# Calculated maximum gap near the Fermi level and maximum atomic spin moment of point defects in crystals that contain oxygen

The calculations used LDA as implemented in VASP 6.6.1. They were carried out for 17 point defects in crystals that contain oxygen. The table gives the resulting maximum gap near the Fermi level and maximum atomic spin moment. Each crystal structure was first relaxed with r2SCAN. The present values were calculated afterwards.

| crystal | crystal structure | defect | max. gap near the Fermi level (eV) | max. spin moment of an atom (μB) |
|---|---|---|---|---|
| BPO4 | I-4 | B-on-P antisite, cell of 30 atoms | 6.4 | 0.38 |
| Mg2HfGeO6 | R3 | Mg vacancy (site 2 of 2), cell of 39 atoms | 3.9 | 0.25 |
| SrSiO3 | C2/c | In-doped, cell of 30 atoms | 3.6 | 0.14 |
| MgSiO3 | Cmcm | 25% Bi | 3.5 | 0.37 |
| Li2TaNbO6 | R3 | Hf-doped, cell of 40 atoms | 3.4 | 0.12 |
| NbInO4 | P2/c | Cd-doped, cell of 24 atoms | 3.2 | 0.12 |
| LaTaO4 | Cmc2_1 | Ba-doped, cell of 24 atoms | 3.1 | 0.33 |
| HfSiO4 | I4_1/amd | V-doped, cell of 48 atoms | 3.1 | 0.83 |
| YNbO4 | P2/c | W-doped, cell of 24 atoms | 3.0 | 0.67 |
| CaCl2O4 | – | Ca vacancy, sheet, cell of 27 atoms | 2.8 | 0.08 |
| SrBiClO2 | Cmcm | 25% Se | 2.7 | 0.29 |
| TiO2 | rutile | 25% La | 2.2 | 0.55 |
| ZnSiO3 | Imm2 | 16.7% N | 1.8 | 0.46 |
| SnO2 | P4_2/mnm | Mn-doped, cell of 24 atoms | 1.0 | 2.67 |
| LiO | P6_3/mmc | 2.78% As | 1.0 | 0.29 |
| LiRuBi2O6 | R3 | Bi vacancy (site 1 of 2), cell of 29 atoms | 0.3 | 0.00 |
| Mg2ZnCd3O6 | Cm | Ag-doped, cell of 24 atoms | 0.3 | 0.25 |

A crystal's maximum gap near the Fermi level gives no clear hint of its maximum atomic spin moment in this set. The maximum atomic spin moment ranges from 0.00 μB for the Bi vacancy in LiRuBi2O6 to 2.67 μB for Mn-doped SnO2.